The effective hole mass, shear modulus, formation energy and volume per atom of crystals of three elements

Here I collect 6 crystals of three elements together with their effective hole mass, shear modulus, formation energy and volume per atom. All values come from my own PBE calculations in the unnamed code.

```
crystal   structure  hole mass (mₑ)  shear modulus (GPa)  formation energy (eV/atom)  volume per atom (Å³)
Sc3AlN4        C2/m            0.41                146.0                      -1.641                 10.78
In4Br3Cl         Cm            0.42                  5.5                      -0.779                 33.72
CuAg3I4       P-43m            0.47                  7.8                      -0.333                 34.14
Ag3IBr2       P-3m1            0.52                  9.0                      -0.344                 26.34
Hf2GeN4       I-42d            0.75                 69.1                      -0.952                 13.02
ZrZnO3         C2/m            0.89                 62.6                      -2.557                 13.68
```

Where the volume per atom is larger, the formation energy is mostly higher as well. Compare In4Br3Cl and Ag3IBr2. The volume per atom is 33.72 Å³ for In4Br3Cl and 26.34 Å³ for Ag3IBr2, the formation energy -0.779 eV/atom and -0.344 eV/atom. Here the crystal with the larger volume per atom has the lower formation energy, contrary to the trend.